Calculated mean nearest-neighbour distance and band gap of films that contain oxygen

Every value in the table below is a calculated one: the unnamed code was used with PBEsol to obtain the mean nearest-neighbour distance and band gap of 14 films that contain oxygen.

| crystal | crystal structure | film | mean nearest-neighbour distance (Å) | band gap (eV) |
|---|---|---|---|---|
| ScTaO4(010) | P2/c | 11.3 Å | 1.93 | 4.0 |
| Al2SiGeO7(010) | Cm | 11.8 Å | 1.71 | 2.9 |
| SrHfO3(100) | Pnma | 5.8 Å | 2.07 | 3.2 |
| Li2O(010) | Pnma | 7.7 Å | 1.87 | 2.7 |
| HfSeO(100) | – | 7 Å, Se at the surface | 2.17 | 0.0 |
| Li2MgZrO4(100) | I-4m2 | 6.3 Å | 2.04 | 2.9 |
| TiAlBi2O6(11-20) | R-3 | 11.1 Å | 1.94 | 1.1 |
| NbBiO4(110) | Cmc2_1 | 3.8 Å | 1.95 | 3.0 |
| Mg2ZnO3(11-20) | P-3m1 | 4.5 Å | 2.03 | 0.5 |
| Na3VO4(100) | I-42m | 10.0 Å | 1.90 | 2.8 |
| ScIn2Cu3O6(010) | C2/m | 9.8 Å | 1.88 | 0.7 |
| PbO2(100) | Pbcn | 5.1 Å | 2.05 | 0.5 |
| TiGeO4(010) | Cmmm | 9.6 Å | 1.88 | 0.8 |
| Hf2SO3(001) | – | 10 Å, S at the surface | 2.14 | 2.7 |

Of all the crystals in the table, HfSeO(100) has the largest mean nearest-neighbour distance, at 2.17 Å, and Al2SiGeO7(010) the smallest mean nearest-neighbour distance, at 1.71 Å. The band gap and the mean nearest-neighbour distance seem to vary independently in this set of crystals, with no clear pattern linking them.